### Outward shift of the neighbours, defect formation energy and maximum shift of a host atom of point defects in crystals that contain zirconium

This table gives outward shift of the neighbours, defect formation energy and maximum shift of a host atom for 12 point defects in crystals that contain zirconium. The values are not measured. They were calculated with PBEsol, using VASP.

```
crystal    crystal structure                                                              defect  mean outward shift of neighbours (Å)  defect formation energy (eV)  max. shift of a host atom (Å)
Zr2HfN3                 Cmcm                                 Zr-on-Hf antisite, cell of 24 atoms                                 0.034                          0.00                           0.04
ZrHf2TiN4               P2/m                          Hf vacancy (site 2 of 2), cell of 31 atoms                                 0.103                          2.61                           0.13
ZrHf3O8                 P2/m                          Hf vacancy (site 2 of 2), cell of 23 atoms                                 0.193                         17.71                           0.50
ZrWN2                  P-6m2                  N vacancy (next to 2 W and 3 Zr), cell of 31 atoms                                -0.072                          1.77                           0.16
Zr2HfCN2                P3m1                          N vacancy (next to 6 Zr), cell of 23 atoms                                 0.054                          3.43                           0.06
ZrO2                    Ccce  O vacancy, +2% biaxial strain in the (110) plane, cell of 23 atoms                                -0.042                          0.78                           0.11
Zr6C5N                 P-3m1                          Zr vacancy (site 3 of 3), cell of 35 atoms                                 0.121                          9.77                           0.12
ZrMnF6                 Fm-3m                                        Mn vacancy, cell of 31 atoms                                 0.102                          5.22                           0.12
ZrHf3CN3                Pmm2                           N vacancy (site 2 of 3), cell of 31 atoms                                 0.063                          3.84                           0.09
ZrHfSe4                 R-3m          Se vacancy (next to 3 Hf, 3 Se and 1 Zr), cell of 23 atoms                                -0.213                          0.01                           0.68
ZrSi2                   Cmcm                Si vacancy (next to 2 Si and 6 Zr), cell of 29 atoms                                -0.042                          1.45                           0.24
Zr3Sn                  Pm-3n                                 Sn-on-Zr antisite, cell of 32 atoms                                 0.023                         -0.87                           0.11
```

Among these crystals, the outward shift of the neighbours ranges from -0.213 Å for the Se vacancy in ZrHfSe4 to 0.193 Å for the Hf vacancy in ZrHf3O8. As a rule of thumb for this table, the higher the defect formation energy, the larger the outward shift of the neighbours. Not every pair of crystals follows it. The tendency does not hold for the N vacancy in ZrWN2 and the Zr-on-Hf antisite in Zr2HfN3. For the N vacancy in ZrWN2, the defect formation energy is 1.77 eV and the outward shift of the neighbours is -0.072 Å. For the Zr-on-Hf antisite in Zr2HfN3, they are 0.00 eV and 0.034 Å. So the N vacancy in ZrWN2 has the higher defect formation energy but the smaller outward shift of the neighbours.

The energies below describe neutral defects. Any atom added or removed is exchanged with the pure element.